## Ionisation energy, mean nearest-neighbour distance, surface energy and electron affinity across films that contain oxygen

This brief covers 8 films that contain oxygen. For each, it gives ionisation energy, mean nearest-neighbour distance, surface energy and electron affinity. The values come from r2SCAN calculations run in VASP 6.6.1.

| crystal | crystal structure | film | ionisation energy (eV) | mean nearest-neighbour distance (Å) | surface energy (J/m²) | electron affinity (eV) |
|---|---|---|---|---|---|---|
| Sc2O3(0001) | R-3c | 4.8 Å | 4.081 | 1.96 | 1.7 | 1.11 |
| ScInO3(11-20) | P3m1 | 10.1 Å | 4.550 | 2.06 | 1.6 | 2.34 |
| MgZnO2(11-20) | R3m | 9.7 Å | 5.679 | 1.92 | 1.3 | 3.28 |
| Sb2O3(001) | Pccn | 10.8 Å | 5.371 | 2.00 | 0.8 | 3.29 |
| ZnO(10-10) | wurtzite | 8.5 Å | 5.888 | 1.90 | 1.1 | 4.51 |
| PdAs2O6(11-20) | P-31m | 4.9 Å | 7.640 | 1.78 | 0.5 | 5.66 |
| TiO2(110) | rutile | 9.8 Å | 7.722 | 1.89 | 1.0 | 5.97 |
| SnO2(100) | rutile | 12.1 Å | 8.428 | 2.04 | 1.5 | 6.35 |

The electron affinity and the ionisation energy tend to rise together. Crystals with a larger electron affinity mostly have a higher ionisation energy. Not every pair fits. For Sb2O3(001), the electron affinity is 3.29 eV, larger than the 3.28 eV of MgZnO2(11-20). Its ionisation energy of 5.371 eV is lower than the 5.679 eV of MgZnO2(11-20). No crystal here exceeds SnO2(100) in ionisation energy, at 8.428 eV. None falls below Sc2O3(0001), at 4.081 eV.